The table collects the calculated density, mean nearest-neighbour distance and electronic permittivity of 11 crystals that contain hydrogen, obtained with r2SCAN+D3(BJ)-ATM as implemented in the unnamed plane-wave code. Unlike the other quantities, the mean atomic mass was not calculated but derived from the formula.

| crystal | mean atomic mass (u) | density (g/cm³) | mean nearest-neighbour distance (Å) | electronic relative permittivity |
|---|---|---|---|---|
| CdH2O2 (P-3m1) | 29.3 | 4.96 | 1.23 | 3.2 |
| KLaZnH6 (P3m1) | 27.7 | 4.17 | 1.97 | 6.0 |
| Ca2AsH3O6 (P-62m) | 21.2 | 3.28 | 1.44 | 3.5 |
| Ca2PH3O6 (P-62m) | 17.5 | 2.83 | 1.39 | 3.0 |
| Ca2H3NO6 (P-62m) | 16.1 | 2.80 | 1.31 | 2.8 |
| Li4AsH (I4_1/a) | 17.3 | 1.95 | 1.97 | 6.1 |
| NaH (rock salt) | 12.0 | 1.49 | 2.38 | 2.9 |
| Na3LiH4 (Pm-3m) | 10.0 | 1.36 | 2.30 | 3.0 |
| NaLiH2 (P4/mmm) | 8.0 | 1.21 | 2.21 | 3.2 |
| NaLi3H4 (Pm-3m) | 6.0 | 1.05 | 2.12 | 3.5 |
| LiH (rock salt) | 4.0 | 0.85 | 1.98 | 3.9 |

Values of the electronic permittivity range from 2.8 for Ca2H3NO6 to 6.1 for Li4AsH. Within this set, the mean atomic mass cannot be inferred from the electronic permittivity, as no clear trend connects the two.